We calculate the shear modulus and minimum optical phonon frequency of 7 crystals that contain scandium. We use MACE-MPA-0 and run the calculations in MACE 0.3.16. The table below shows the results. We list the mean atomic mass for comparison. It comes from the formula, not from the calculations.

```
crystal    structure  mean atomic mass (u)  shear modulus (GPa)  min. optical phonon at Γ (cm⁻¹)
ScCrB4          Pmmm                    23                  209                            243.9
Sc4AlN5         I4/m                    28                  150                            102.2
La2ScGaO6     P2_1/c                    49                   74                             87.0
ScTaGe4         F222                    86                   82                             77.2
Sc2Ge2Te5         Cm                    97                   19                             22.1
ScCu2PS2      I4/mmm                    45                   18                             17.1
Sc2ZrPbO6     P2_1/c                    48                   36                            -88.8
```

ScCrB4 has the highest shear modulus in the table, at 209 GPa. ScCu2PS2 has the lowest, at 18 GPa. Crystals with a higher shear modulus mostly have a higher minimum optical phonon frequency as well. An exception is ScTaGe4 against La2ScGaO6. Its shear modulus is higher (82 GPa against 74 GPa), yet its minimum optical phonon frequency is lower (77.2 cm⁻¹ against 87.0 cm⁻¹). Read each negative number in this phonon table as an imaginary frequency. The structure with such a frequency is unstable in its present form. Keep in mind that calculations of this kind cannot tell us whether every crystal here can be made. Some are only known on paper.